# Volume per atom and elastic constant C11 of selected crystals that contain silver

Calculation setup: SevenNet-0, code SevenNet. The table gives volume per atom and elastic constant C11 for 12 crystals that contain silver.

| crystal | structure | volume per atom (Å³) | C11 (GPa) |
|---|---|---|---|
| Cs2AgAsCl6 | Fm-3m | 29.845 | 21.49 |
| CuAgCl2 | P3m1 | 23.018 | 47.61 |
| AlAgO2 | R-3m | 11.415 | 263.65 |
| K2NiAgF6 | Fm-3m | 15.167 | 80.77 |
| Na2AgSbO4 | P-6m2 | 15.628 | 21.86 |
| Nb2Cu3Ag | P3m1 | 15.491 | 122.94 |
| NaAgSn | P6_3/mmc | 22.365 | 87.89 |
| ZnAg2GeS4 | I-42m | 22.133 | 63.66 |
| Ag2F | CdI2 type | 15.596 | 103.01 |
| LiAgS | I4/mmm | 23.305 | 45.86 |
| AlCu2Ag | F-43m | 13.941 | 109.14 |
| Tl2AgAuO4 | P-6m2 | 17.128 | 104.98 |

Volume per atom and elastic constant C11 run against each other here: a larger volume per atom mostly comes with a lower elastic constant C11. NaAgSn goes against this: its volume per atom is larger than that of Na2AgSbO4 (22.365 Å³ against 15.628 Å³), yet its elastic constant C11 is higher (87.89 GPa against 21.86 GPa). The volume per atom of Cs2AgAsCl6 is the largest in the set (29.845 Å³), and that of AlAgO2 is the smallest (11.415 Å³). Na2AgSbO4 and Nb2Cu3Ag have nearly the same volume per atom (15.628 Å³ and 15.491 Å³) but clearly different elastic constant C11 (21.86 GPa and 122.94 GPa).